Calculated volume per atom, density of states near the Fermi level and density: crystals of the Cu3Au type

Below are volume per atom, density of states near the Fermi level and density for 9 crystals of the Cu3Au type. The values were computed with MS2, using VASP.

| crystal | volume per atom (Å³) | DOS within 0.2 eV of the Fermi level (states/eV per atom) | density (g/cm³) |
|---|---|---|---|
| Ni3Pt | 11.67 | 1.1 | 13.205 |
| TaRu3 | 14.42 | 1.1 | 13.935 |
| Nb3Sn | 18.62 | 1.0 | 8.859 |
| Nb3Si | 16.55 | 1.0 | 7.696 |
| Ir3Mo | 14.22 | 0.8 | 19.641 |
| MnPt3 | 14.51 | 0.7 | 18.317 |
| VIr3 | 13.62 | 0.5 | 19.130 |
| TaIr3 | 14.57 | 0.3 | 21.580 |
| Pt3Sn | 15.90 | 0.3 | 18.379 |

As a tendency, density of states near the Fermi level is lower in crystals whose density is higher. One exception: Ni3Pt, with density 13.205 g/cm³, has a density of states near the Fermi level of 1.1 states/eV per atom, while Nb3Si, with density 7.696 g/cm³, has 1.0 states/eV per atom. So Ni3Pt has the higher density but its density of states near the Fermi level is higher. Likewise, TaRu3 has a higher density than Nb3Sn (13.935 g/cm³ against 8.859 g/cm³) and still a higher density of states near the Fermi level (1.1 states/eV per atom against 1.0 states/eV per atom). MnPt3 and Pt3Sn have nearly the same density (18.317 g/cm³ and 18.379 g/cm³) but clearly different densities of states near the Fermi level (0.7 states/eV per atom and 0.3 states/eV per atom).